Computed values of Young's modulus and Debye temperature, crystals that contain platinum

For 10 crystals that contain platinum, we calculated the Young's modulus and Debye temperature with PBE, using GPAW. The results are collected in the following table.

| crystal | Young's modulus (GPa) | elastic Debye temperature (K) |
|---|---|---|
| Nb6AuPt (Pm-3) | 210.35 | 342.0 |
| TiPt3 (Cu3Au type) | 282.79 | 337.5 |
| Cu2PdPt (C2/m) | 172.89 | 312.8 |
| LiIn2Pt (Heusler) | 80.36 | 221.4 |
| AgPt (P4/mmm) | 114.89 | 218.3 |
| PtGe (CsCl type) | 26.28 | 108.5 |
| AlPt3 (Cu3Au type) | 238.91 | 312.5 |
| Rb2PtBr6 (Fm-3m) | 13.01 | 108.0 |
| ZrPtSi (half-Heusler) | 166.42 | 328.2 |
| GaPt3 (Cu3Au type) | 209.36 | 282.4 |

- The highest Young's modulus in the table belongs to TiPt3, with 282.79 GPa, and the lowest to Rb2PtBr6, with 13.01 GPa.
- Crystals with a higher Young's modulus mostly have a higher Debye temperature as well.
- AlPt3 and ZrPtSi go against this tendency. With a Young's modulus of 238.91 GPa, AlPt3 is above ZrPtSi (166.42 GPa), while the Debye temperature of AlPt3, 312.5 K, is lower than that of ZrPtSi, 328.2 K.